# Table of band gap, ionisation energy and electron affinity for films with (010) faces

Each row of the table corresponds to one of 9 films with (010) faces and gives its band gap, ionisation energy and electron affinity. The values were calculated with SCAN using VASP. The crystal structures used here had already been relaxed with PBEsol before these calculations were run.

<table>
<tr><th>crystal</th><th>crystal structure</th><th>film</th><th>band gap (eV)</th><th>ionisation energy (eV)</th><th>electron affinity (eV)</th></tr>
<tr><td>Cd2SnO4(010)</td><td>–</td><td>10 Å, Cd at the surface</td><td>1.1</td><td>6.156</td><td>5.10</td></tr>
<tr><td>ZnCd2SeS2(010)</td><td>Imm2</td><td>6.1 Å</td><td>2.0</td><td>5.729</td><td>3.71</td></tr>
<tr><td>CdPbO2(010)</td><td>P2_1/m</td><td>8.0 Å</td><td>2.4</td><td>5.347</td><td>2.99</td></tr>
<tr><td>SnS(010)</td><td>Pnma</td><td>8.1 Å</td><td>1.3</td><td>5.306</td><td>4.00</td></tr>
<tr><td>NaLiSb2Se4(010)</td><td>Cm</td><td>5.7 Å</td><td>0.6</td><td>5.023</td><td>4.41</td></tr>
<tr><td>GeSnN2(010)</td><td>Ima2</td><td>11.5 Å</td><td>0.8</td><td>4.615</td><td>3.86</td></tr>
<tr><td>CaH2(010)</td><td>Pnma</td><td>5.3 Å</td><td>3.7</td><td>4.533</td><td>0.83</td></tr>
<tr><td>BaS2(010)</td><td>C2/c</td><td>7.0 Å</td><td>1.6</td><td>3.538</td><td>1.95</td></tr>
<tr><td>Rb2S(010)</td><td>Pnma</td><td>10.1 Å</td><td>2.0</td><td>2.956</td><td>0.94</td></tr>
</table>

Of all entries, CaH2(010) has the largest band gap, at 3.7 eV, while NaLiSb2Se4(010) has the smallest band gap, at 0.6 eV. Looking at the electron affinity and the band gap side by side, one tends to fall as the other rises: a larger electron affinity mostly comes with a smaller band gap.

An example that runs the other way is ZnCd2SeS2(010), whose electron affinity of 3.71 eV is larger than the 1.95 eV of BaS2(010), while its band gap, 2.0 eV, is larger than the 1.6 eV found for BaS2(010). Averaged over the 3 crystals that contain tin, the band gap is 1.1 eV. For the remaining crystals the mean is 2.0 eV.